For each of 11 crystals of three elements, net spin moment per atom, mean nearest-neighbour distance and density are given. These were obtained with PBE, run in VASP.

| crystal | net moment per atom (μB) | mean nearest-neighbour distance (Å) | density (g/cm³) |
|---|---|---|---|
| Cr3SnO (P-4m2) | 0.0 | 2.188 | 7.149 |
| TiNbO4 (I-4m2) | 0.1 | 2.006 | 4.507 |
| Ba3V2O7 (I4/mmm) | 0.2 | 2.164 | 6.175 |
| CoIrMo6 (Pm-3) | 0.2 | 2.517 | 11.362 |
| AlCoAg2 (Heusler) | 0.3 | 2.701 | 8.256 |
| TiNiO3 (R-3) | 0.4 | 1.918 | 5.013 |
| NaTmO2 (I4_1/amd) | 0.5 | 2.291 | 6.873 |
| ScCrO3 (R3c) | 0.6 | 2.007 | 4.460 |
| Cr3Fe3Bi2 (P-6m2) | 0.9 | 2.477 | 9.572 |
| EuPbTe2 (R-3m) | 1.7 | 3.285 | 7.159 |
| SmFe2Sb2 (I4/mmm) | 2.2 | 2.755 | 7.729 |

A tendency is seen: as the mean nearest-neighbour distance rises, the density mostly rises with it. Against this trend, the density of EuPbTe2 (7.159 g/cm³) is lower than that of CoIrMo6 (11.362 g/cm³), even though the mean nearest-neighbour distance of EuPbTe2 (3.285 Å) is larger than that of CoIrMo6 (2.517 Å).

A further exception is found for ScCrO3 and TiNiO3: ScCrO3 has the larger mean nearest-neighbour distance (2.007 Å against 1.918 Å), yet its density is lower than that of TiNiO3 (4.460 g/cm³ against 5.013 g/cm³). Of all entries, EuPbTe2 has the largest mean nearest-neighbour distance (3.285 Å) and TiNiO3 the smallest (1.918 Å).